### Calculation of Fermi velocity and density of states near the Fermi level for crystals with the bcc structure

The Fermi velocity and density of states near the Fermi level of 8 crystals with the bcc structure have been calculated with revPBE, using Elk 10.4.9. The results are collected in the following table. Relaxation of the crystal structures was carried out earlier with PBEsol.

```
crystal,mean Fermi velocity (×10⁵ m/s),DOS within 0.2 eV of the Fermi level (states/eV per atom)
Ni,2.8,1.6
V,4.1,1.7
Fe,4.2,0.9
Cs,5.3,1.3
Cr,5.4,0.7
Nb,5.7,1.5
K,8.5,0.7
Sn,15.0,0.6
```

Crystals with a higher Fermi velocity tend to have a lower density of states near the Fermi level. An exception is found in Nb and Fe: the Fermi velocity of Nb is higher (5.7 ×10⁵ m/s against 4.2 ×10⁵ m/s), yet its density of states near the Fermi level is higher (1.5 states/eV per atom against 0.9 states/eV per atom). For Cs and Cr, the Fermi velocities of 5.3 ×10⁵ m/s and 5.4 ×10⁵ m/s are close, whereas the densities of states near the Fermi level, 1.3 states/eV per atom and 0.7 states/eV per atom, are not.